Elemental crystals: density of states near the Fermi level and Fermi velocity

This table holds calculated density of states near the Fermi level and Fermi velocity for 10 elemental crystals. The method is MS2, and the program is GPAW 26.7.0. The structures used here were relaxed with PBEsol in advance.

<table>
<tr><th>crystal</th><th>DOS within 0.2 eV of the Fermi level (states/eV per atom)</th><th>mean Fermi velocity (×10⁵ m/s)</th></tr>
<tr><td>Al (hcp)</td><td>0.4</td><td>15.24</td></tr>
<tr><td>Al (fcc)</td><td>0.4</td><td>15.12</td></tr>
<tr><td>In (Pm-3m)</td><td>0.5</td><td>13.58</td></tr>
<tr><td>Sn (Pm-3m)</td><td>0.5</td><td>13.42</td></tr>
<tr><td>Ag (hcp)</td><td>0.3</td><td>12.82</td></tr>
<tr><td>Cu (fcc)</td><td>0.3</td><td>10.96</td></tr>
<tr><td>Ru (fcc)</td><td>1.0</td><td>7.00</td></tr>
<tr><td>Ni (fcc)</td><td>1.1</td><td>3.83</td></tr>
<tr><td>Ti (hcp)</td><td>0.9</td><td>3.09</td></tr>
<tr><td>Sc (hcp)</td><td>1.8</td><td>2.44</td></tr>
</table>

The Fermi velocity is mostly lower where the density of states near the Fermi level is higher. Against this tendency, the density of states near the Fermi level of In exceeds that of Cu (0.5 states/eV per atom against 0.3 states/eV per atom), while its Fermi velocity is higher: 13.58 ×10⁵ m/s against 10.96 ×10⁵ m/s. Al (hcp) and Ag are another exception. Al (hcp) has the higher density of states near the Fermi level (0.4 states/eV per atom against 0.3 states/eV per atom), yet its Fermi velocity is higher than that of Ag (15.24 ×10⁵ m/s against 12.82 ×10⁵ m/s).